### Crystals that contain tin: band gap, volume per atom and density of states near the Fermi level

Below you will find 18 crystals that contain tin. Their band gap, volume per atom and density of states near the Fermi level were computed with r2SCAN+rVV10 in the unnamed plane-wave code.

```
crystal              band gap (eV)  volume per atom (Å³)  DOS within 0.2 eV of the Fermi level (states/eV per atom)
La2Ni2Sn (P4/mbm)              0.0                  22.1                                                      0.678
CdSnSe2 (P4mm)                 0.0                  27.2                                                      0.128
NiAgSn (I4/mmm)                0.0                  17.2                                                      0.623
NiCu2Sn (Heusler)              0.0                  13.3                                                      0.399
ZrSnTe2S2 (P-6m2)              0.0                  26.5                                                      0.223
CdSnO2 (P-6m2)                 0.0                  16.8                                                      0.207
Ti2ZnSn (Pmmm)                 0.0                  16.9                                                      0.668
SnPbTeO2 (I4mm)                0.0                  19.5                                                      0.249
SnO (P4/nmm)                   0.0                  17.1                                                      0.026
MoSnSeS3 (Pm)                  0.0                  22.0                                                      0.311
SnSO (P4/nmm)                  0.0                  15.8                                                      0.398
Si3Sn (I4/mmm)                 0.0                  17.8                                                      0.476
CuSn3O4 (Pmm2)                 0.0                  16.8                                                      0.209
Ni4AgSn2Sb (I4/mmm)            0.0                  16.9                                                      0.630
AgAuSn6Bi2 (C2)                0.0                  26.3                                                      0.449
NiAuSn2 (P-3m1)                0.0                  19.3                                                      0.417
Ag3Sn (I4/mmm)                 0.0                  18.5                                                      0.268
HgSnSe2 (P-6m2)                0.0                  34.8                                                      0.188
```

The volume per atom ranges from 13.3 Å³ for NiCu2Sn up to 34.8 Å³ for HgSnSe2. Knowing the density of states near the Fermi level of one of these crystals tells you little about its volume per atom. Taking only the 3 crystals that contain selenium, the mean volume per atom comes to 28.0 Å³. The rest of the table gives 18.7 Å³.